This entry gives degree of spin polarisation near the Fermi level and density for 9 crystals of space group Pmmm. The values come from PBEsol calculations in VASP.

| crystal | degree of spin polarisation (%) | density (g/cm³) |
|---|---|---|
| Al4CoNi2Ru | 5 | 6.6 |
| Mn2Ni5Pd | 8 | 9.3 |
| CoAgPtRu | 27 | 13.7 |
| Cr2NClF2 | 30 | 4.4 |
| MnFe2CoNi4 | 41 | 8.8 |
| TaCoNiIr | 42 | 15.9 |
| Al3Co4Ge | 47 | 7.1 |
| Fe2CoNi5 | 55 | 9.1 |
| ErScC4 | 78 | 7.4 |

Sorting by degree of spin polarisation near the Fermi level does not put the density in any clear order. Density ranges from 4.4 g/cm³ for Cr2NClF2 to 15.9 g/cm³ for TaCoNiIr.

Whether each crystal can be made is not shown by calculations like these. Some may exist only on paper.